Computed elastic constant C11 and maximum zone-centre phonon frequency without LO shift for crystals of space group I-4

You'll find 10 crystals of space group I-4 listed below together with their elastic constant C11 and maximum zone-centre phonon frequency without LO shift, each calculated with PET-OMAD-S using UPET.

| crystal | C11 (GPa) | max. phonon at Γ, no LO shift (cm⁻¹) |
|---|---|---|
| InCdSbS4 | 29 | 298.4 |
| CaMgW2Se8 | 55 | 309.3 |
| GaCdSbS4 | 42 | 324.0 |
| MoSnSe4 | 19 | 325.3 |
| Li2SnPbTe4 | 24 | 335.1 |
| GaAuSnS4 | 49 | 342.6 |
| CaMgW2S8 | 72 | 464.8 |
| VBi2SbO8 | 176 | 757.1 |
| CaMgW2O8 | 143 | 892.5 |
| VBi2PO8 | 200 | 908.8 |

The table suggests that the elastic constant C11 tends to be higher in crystals whose maximum zone-centre phonon frequency without LO shift is higher, at least as a rule. There are exceptions, such as Li2SnPbTe4 compared with CaMgW2Se8. The maximum zone-centre phonon frequency without LO shift is higher for Li2SnPbTe4, at 335.1 cm⁻¹ rather than 309.3 cm⁻¹, and yet the elastic constant C11 is lower, at 24 GPa rather than 55 GPa.

VBi2PO8 has the highest elastic constant C11 in the table, at 200 GPa, and MoSnSe4 the lowest, at 19 GPa. Averaged over the 3 crystals that contain oxygen, the elastic constant C11 is 173 GPa. For the others it is 41 GPa. In CaMgW2O8 143 GPa, CaMgW2S8 72 GPa, CaMgW2Se8 55 GPa, where only one element moves down its group, the elastic constant C11 goes down steadily.